### The minimum direct gaps of crystals of space group P3m1, calculated

Calculated values of minimum direct gaps follow for 10 crystals of space group P3m1. Method: HSEsol. Program: VASP 6.6.1. Geometries come from an earlier relaxation with r2SCAN. Mean atomic mass is not a calculated result. It follows from the formula.

<table>
<tr><th>crystal</th><th>minimum direct gap (eV)</th><th>mean atomic mass (u)</th></tr>
<tr><td>Cd4Hg2SeS5</td><td>0.7</td><td>91</td></tr>
<tr><td>In2AsP</td><td>0.7</td><td>84</td></tr>
<tr><td>GaIn2P3</td><td>1.3</td><td>65</td></tr>
<tr><td>Ga2AsP</td><td>1.6</td><td>61</td></tr>
<tr><td>MgCdSnS3</td><td>1.7</td><td>59</td></tr>
<tr><td>AlGa2As2P</td><td>1.9</td><td>58</td></tr>
<tr><td>B2PN</td><td>1.9</td><td>17</td></tr>
<tr><td>Al2AsP</td><td>2.6</td><td>40</td></tr>
<tr><td>Al3As2P</td><td>3.0</td><td>44</td></tr>
<tr><td>LaScO3</td><td>4.2</td><td>46</td></tr>
</table>

Al2AsP 2.6 eV, Ga2AsP 1.6 eV, In2AsP 0.7 eV: with one element going down the group, the minimum direct gap decreases each time. As a rule, though with exceptions, a crystal with a larger minimum direct gap here has a lower mean atomic mass. LaScO3 goes against this. Its minimum direct gap is larger than that of B2PN (4.2 eV against 1.9 eV), yet its mean atomic mass is higher (46 u against 17 u).

Not all of these crystals need be possible to make. Some of them exist only on paper, and calculations like these cannot tell which.